This table lists the change in volume per atom and distance to the site's neighbours of 15 point defects in crystals that contain tin. All values were calculated with MACE-MPA-0 in MACE.

| crystal | crystal structure | defect | change in volume (%) | mean distance to neighbours (Å) |
|---|---|---|---|---|
| Ba2TiSnO6 | Pmm2 | V-doped, cell of 40 atoms | 0.66 | 1.89 |
| BaSnO3 | P4/mmm | 25% In, −3% biaxial strain in the (001) plane | 1.85 | 2.12 |
| CdSnO3 | R32 | 8.33% N | 0.59 | 2.16 |
| SnC | P6_3mc | 6.25% B | 0.28 | 2.20 |
| Cu2ZnSnS4 | I-4 | Li-doped, cell of 32 atoms | −0.23 | 2.38 |
| Cs2SnI6 | Fm-3m | S-doped, cell of 36 atoms | −1.28 | 2.39 |
| Si4GeSn | P3m1 | Ga-doped, cell of 36 atoms | −1.33 | 2.42 |
| Si3Sn | P-3m1 | Ge-doped, cell of 32 atoms | 0.45 | 2.47 |
| SiGe4Sn | P3m1 | Al-doped, cell of 24 atoms | 0.99 | 2.51 |
| InNi3Sn2 | P6/mmm | Ga-doped, cell of 36 atoms | −0.80 | 2.56 |
| SiSn | Pmm2 | 6.25% As | −1.10 | 2.62 |
| SiGe3Sn2 | P3m1 | 25% In | 1.28 | 2.65 |
| Si2GeSn | P-4m2 | Bi-doped, +2% biaxial strain in the (001) plane, cell of 32 atoms | 0.33 | 2.69 |
| Cu3Sn | P6_3/mmc | Fe-doped, cell of 24 atoms | −0.17 | 2.73 |
| SrInSn | P6_3/mmc | 25% Hg | −0.15 | 3.13 |

SrInSn with 25% Hg has the largest distance to the site's neighbours in the table, at 3.13 Å. V-doped Ba2TiSnO6 has the smallest distance to the site's neighbours, at 1.89 Å. Sort the crystals by the change in volume per atom, and the distance to the site's neighbours shows no clear pattern. The 3 crystals that contain oxygen have a mean distance to the site's neighbours of 2.06 Å. For the others the mean is 2.56 Å.